The Fermi velocity, net spin moment per atom and mean nearest-neighbour distance of the 6 crystals of two elements in the following table are calculated values, obtained with PBEsol as implemented in the unnamed code.

| crystal | mean Fermi velocity (×10⁵ m/s) | net moment per atom (μB) | mean nearest-neighbour distance (Å) |
|---|---|---|---|
| CoPt (WC type) | 3.762 | 1.096 | 2.61 |
| Mg3Mn (Cu3Au type) | 4.674 | 0.880 | 3.00 |
| TiAg (I4_1/amd) | 2.515 | 0.679 | 2.85 |
| Ni2Pt (I4/mmm) | 2.895 | 0.531 | 2.49 |
| NiPd (C2/m) | 2.395 | 0.523 | 2.51 |
| Mn3Fe (Cu3Au type) | 3.338 | 0.099 | 2.44 |

Of all the crystals in the table, CoPt shows the largest net spin moment per atom (1.096 μB) and Mn3Fe the smallest (0.099 μB). The net spin moment per atom and the mean nearest-neighbour distance tend to rise together: where the net spin moment per atom is larger, the mean nearest-neighbour distance is mostly larger too. This is not without exceptions. CoPt, whose net spin moment per atom of 1.096 μB is larger than that of Mg3Mn (0.880 μB), has a mean nearest-neighbour distance of 2.61 Å, which is smaller than the 3.00 Å of Mg3Mn.